For 8 sheets that contain gallium we calculated the layer spacing and interlayer binding energy with r2SCAN+D3(BJ) in GPAW, and the table collects the results.

\begin{tabular}{lrrr}
\hline
crystal & form & layer spacing (Å) & binding energy of the two layers (J/m²) \\
\hline
GaS & parallel, S over S & 8.39 & 0.164 \\
GaInTe2 & parallel, Te over a hollow & 8.74 & 0.234 \\
Ga2TeSe & turned 180°, Te over a hollow & 8.24 & 0.242 \\
GaInTeSe & turned 180°, Te over In & 8.51 & 0.243 \\
GaInSe2 & turned 180°, Se over a hollow & 8.29 & 0.248 \\
GaSe & parallel, Se over Ga & 8.04 & 0.249 \\
GaInSeS & parallel, Se over In & 8.12 & 0.253 \\
GaSb & turned 180°, Sb over Sb & 9.57 & 0.345 \\
\hline
\end{tabular}

Sorting by interlayer binding energy tells you little about the layer spacing. The two don't follow each other in any obvious way in this set.